# Crystals of space group P4_2/mnm and their calculated band gaps

Gathered in the table are 11 crystals of space group P4_2/mnm, together with their band gaps as calculated with FLEUR MaX-R8.1 using PBEsol. Before these calculations, all structures were relaxed using PBE. The mean atomic mass given in the table is not a calculated result but follows directly from the chemical formula.

| crystal | band gap (eV) | mean atomic mass (u) |
|---|---|---|
| GeO2 | 1.16 | 34.88 |
| PdF2 | 0.00 | 48.14 |
| CrF2 | 0.00 | 30.00 |
| BeO | 6.92 | 12.51 |
| SiO2 | 4.99 | 20.03 |
| TaO2 | 0.00 | 70.98 |
| ZrO2 | 3.49 | 41.07 |
| In3Ru | 0.24 | 111.38 |
| ZnO | 0.66 | 40.69 |
| NbO2 | 0.00 | 41.63 |
| Li2TiF6 | 4.51 | 19.53 |

The comparison of ZrO2 and ZnO is instructive: their mean atomic masses, 41.07 u and 40.69 u, nearly coincide, yet their band gaps of 3.49 eV and 0.66 eV are clearly apart. Taken together, the entries show the band gap falling as the mean atomic mass grows in most cases, so that a higher mean atomic mass mostly goes with a smaller band gap. A counterexample is provided by ZrO2, whose mean atomic mass is higher than that of CrF2 (41.07 u against 30.00 u) while its band gap is larger (3.49 eV against 0.00 eV).